## Calculated density of states near the Fermi level and mean nearest-neighbour distance for crystals of four elements

This page collects the calculated density of states near the Fermi level and mean nearest-neighbour distance of 7 crystals of four elements, obtained with r2SCAN-L in VASP.

<table>
<tr><th>crystal</th><th>DOS within 0.2 eV of the Fermi level (states/eV per atom)</th><th>mean nearest-neighbour distance (Å)</th></tr>
<tr><td>CdSnAsP (R3m)</td><td>0.07</td><td>2.5391</td></tr>
<tr><td>AgAuPd2Sn (P3m1)</td><td>0.44</td><td>2.7165</td></tr>
<tr><td>VWSi2C4 (P3m1)</td><td>0.32</td><td>1.9073</td></tr>
<tr><td>Al3NiIrRu (P4mm)</td><td>0.27</td><td>2.5408</td></tr>
<tr><td>SrLaZr2O6 (I-42m)</td><td>0.40</td><td>2.2038</td></tr>
<tr><td>Al3NiCuIr (P4mm)</td><td>0.23</td><td>2.5340</td></tr>
<tr><td>SrLaNb2O6 (I-42m)</td><td>0.39</td><td>2.1584</td></tr>
</table>

The density of states near the Fermi level says little about the mean nearest-neighbour distance in this set of crystals. The highest density of states near the Fermi level belongs to AgAuPd2Sn at 0.44 states/eV per atom, the lowest density of states near the Fermi level to CdSnAsP at 0.07 states/eV per atom.